A survey of density, minimum direct gap and mean nearest-neighbour distance in crystals that contain bismuth

The table summarizes revPBE+D3 results from SIESTA 5.4.2 for the density, minimum direct gap and mean nearest-neighbour distance of 7 crystals that contain bismuth. Unlike the other columns, the mean atomic mass comes from the formula alone rather than from the calculations.

```
crystal,structure,density (g/cm³),mean atomic mass (u),minimum direct gap (eV),mean nearest-neighbour distance (Å)
BiSb3S6,R3m,5.10,76.7,0.287,2.76
Bi2Sb2Se3S3,R3m,6.22,99.5,0.308,2.82
BiSbTe2S,R3m,6.60,123.6,0.540,2.97
BiI,C2/m,6.72,167.9,0.681,3.12
Al5BiP4,I-4,3.47,46.8,1.498,2.41
BiF3,Fm-3m,9.01,66.5,3.955,2.52
BiF3,P6_3/mmc,8.16,66.5,5.035,2.39
```

At one end of the range sits BiI, with a mean nearest-neighbour distance of 3.12 Å. At the other end is BiF3 (P6_3/mmc), with 2.39 Å. Looking down the table, the crystals with a higher mean atomic mass mostly show a larger mean nearest-neighbour distance as well. BiF3 (P6_3/mmc) does not fit this tendency: its mean atomic mass is higher than that of Al5BiP4 (66.5 u against 46.8 u), yet its mean nearest-neighbour distance is smaller (2.39 Å against 2.41 Å).